Calculations with PBEsol, run in the unnamed plane-wave code, provide the Poisson's ratio, Young's modulus, bulk modulus and Debye temperature of the 10 crystals of three elements listed below.

```json
[
  {"crystal": "Si9Ge2Sn (P31m)", "Poisson's ratio": 0.2316, "Young's modulus (GPa)": 134, "bulk modulus (GPa)": 83.49, "elastic Debye temperature (K)": 480},
  {"crystal": "PtRhIr2 (P4mm)", "Poisson's ratio": 0.2722, "Young's modulus (GPa)": 456, "bulk modulus (GPa)": 333.87, "elastic Debye temperature (K)": 410},
  {"crystal": "Al2CuRh (P3m1)", "Poisson's ratio": 0.3339, "Young's modulus (GPa)": 136, "bulk modulus (GPa)": 136.46, "elastic Debye temperature (K)": 387},
  {"crystal": "InCuAg2 (Pmm2)", "Poisson's ratio": 0.3897, "Young's modulus (GPa)": 74, "bulk modulus (GPa)": 111.60, "elastic Debye temperature (K)": 216},
  {"crystal": "AlRh2Mo (P4/mmm)", "Poisson's ratio": 0.2617, "Young's modulus (GPa)": 361, "bulk modulus (GPa)": 252.13, "elastic Debye temperature (K)": 524},
  {"crystal": "In4PN3 (P-43m)", "Poisson's ratio": 0.3313, "Young's modulus (GPa)": 111, "bulk modulus (GPa)": 109.86, "elastic Debye temperature (K)": 331},
  {"crystal": "Y3AlN4 (Pm)", "Poisson's ratio": 0.3579, "Young's modulus (GPa)": 111, "bulk modulus (GPa)": 130.35, "elastic Debye temperature (K)": 397},
  {"crystal": "MnAl2Ir (P4/mmm)", "Poisson's ratio": 0.2686, "Young's modulus (GPa)": 283, "bulk modulus (GPa)": 204.16, "elastic Debye temperature (K)": 479},
  {"crystal": "MgCdS2 (P-3m1)", "Poisson's ratio": 0.3414, "Young's modulus (GPa)": 76, "bulk modulus (GPa)": 79.48, "elastic Debye temperature (K)": 317},
  {"crystal": "TiNbN2 (P4/nmm)", "Poisson's ratio": 0.2648, "Young's modulus (GPa)": 448, "bulk modulus (GPa)": 317.39, "elastic Debye temperature (K)": 772}
]
```

- Among the crystals in the table, PtRhIr2 has the highest bulk modulus, at 333.87 GPa, while MgCdS2 has the lowest, at 79.48 GPa.
- A higher Young's modulus is usually accompanied by a higher bulk modulus in this table.
- Not every crystal fits. Si9Ge2Sn has a higher Young's modulus than InCuAg2 (134 GPa against 74 GPa), but a lower bulk modulus (83.49 GPa against 111.60 GPa).
- Averaged over the 3 crystals that contain rhodium, the bulk modulus is 240.82 GPa. For the remaining crystals the average is 148.05 GPa.